**Computed values of effective electron mass and band gap for crystals that contain nitrogen**

The following values of effective electron mass and band gap were computed for 10 crystals that contain nitrogen. All calculations were performed with PBE in FLEUR. Before the values were computed, the structures were relaxed with PBEsol.

| crystal | electron mass (mₑ) | band gap (eV) |
|---|---|---|
| Al2GaN3 (I4/mmm) | 0.460 | 2.6 |
| Y6ScInN8 (P2/m) | 0.227 | 0.5 |
| ScAl3N4 (P3m1) | 0.934 | 3.1 |
| BN (zinc blende) | 0.385 | 4.5 |
| YSc3InN5 (Cmcm) | 0.301 | 0.4 |
| Sc3GaIn2N6 (P2/m) | 0.511 | 1.4 |
| Y2ScGaN4 (P2/m) | 0.222 | 0.5 |
| Y2ScGaN4 (R3m) | 0.302 | 0.6 |
| B2PN (P-4m2) | 0.271 | 0.4 |
| Y2InN3 (Immm) | 0.374 | 1.3 |

Crystals with a larger effective electron mass are generally found to have a larger band gap as well, although the trend is not followed in every case. The trend does not hold for YSc3InN5 and Y6ScInN8: although YSc3InN5 has the larger effective electron mass of the two (0.301 mₑ against 0.227 mₑ), its band gap of 0.4 eV is smaller than the 0.5 eV of Y6ScInN8. If the crystals that contain yttrium are taken separately, 5 in number, their mean effective electron mass is found to be 0.285 mₑ, compared with 0.512 mₑ for the remainder.